### A survey of crystals of space group F-43m: computed formation energy, elastic constant C12, minimum optical phonon frequency and volume per atom

The table below collects the formation energy, elastic constant C12, minimum optical phonon frequency and volume per atom of 15 crystals of space group F-43m, all of which were calculated at the MACE-MPA-0 level with MACE.

| crystal | formation energy (eV/atom) | C12 (GPa) | min. optical phonon at Γ (cm⁻¹) | volume per atom (Å³) |
|---|---|---|---|---|
| TiAlCuIr | -0.65 | 188.1 | 100.4 | 14.2 |
| TaCo4W | -0.09 | 187.3 | 60.0 | 12.4 |
| Co4WMo | 0.03 | 162.2 | 28.9 | 12.0 |
| CoAuPtSn | 0.06 | 148.6 | 60.6 | 16.8 |
| MgAl4CuO8 | -2.78 | 144.3 | 157.4 | 9.8 |
| MnNiAuGe | 0.04 | 137.6 | 92.8 | 15.0 |
| AlAgRhRu | -0.06 | 137.2 | 133.1 | 14.9 |
| ZnGa4CdO8 | -1.85 | 135.1 | 119.6 | 11.4 |
| InNiCu2 | -0.01 | 124.2 | 132.2 | 13.9 |
| SiGeO4 | -2.33 | 113.1 | -120.5 | 19.2 |
| LiAgPtSn | -0.44 | 86.8 | 111.8 | 17.2 |
| MgAu4Sn | -0.15 | 82.1 | -48.2 | 20.7 |
| YZnAlPd | -0.61 | 79.1 | 76.7 | 18.4 |
| CuRh2P2I2 | -0.26 | 44.9 | 42.1 | 22.1 |
| LiLu4AlS8 | -1.81 | 42.6 | 43.7 | 23.0 |

The data suggest that the elastic constant C12 is generally lower in crystals whose volume per atom is larger. One pair that goes against it is TiAlCuIr and MgAl4CuO8. Although TiAlCuIr has the larger volume per atom, 14.2 Å³ compared with 9.8 Å³, its elastic constant C12 of 188.1 GPa is higher than the 144.3 GPa of MgAl4CuO8. A further exception is found in CoAuPtSn and ZnGa4CdO8: CoAuPtSn has the larger volume per atom (16.8 Å³ against 11.4 Å³), yet its elastic constant C12 of 148.6 GPa is higher than the 135.1 GPa of ZnGa4CdO8. LiLu4AlS8 has the lowest elastic constant C12 in the table, 42.6 GPa, whereas that of TiAlCuIr, 188.1 GPa, is the highest. For the 3 crystals that contain cobalt, the mean elastic constant C12 comes to 166.0 GPa, and for the remaining crystals to 109.6 GPa. In the table of phonon frequencies, negative values denote imaginary frequencies, and their presence indicates that the structure is not stable in this form.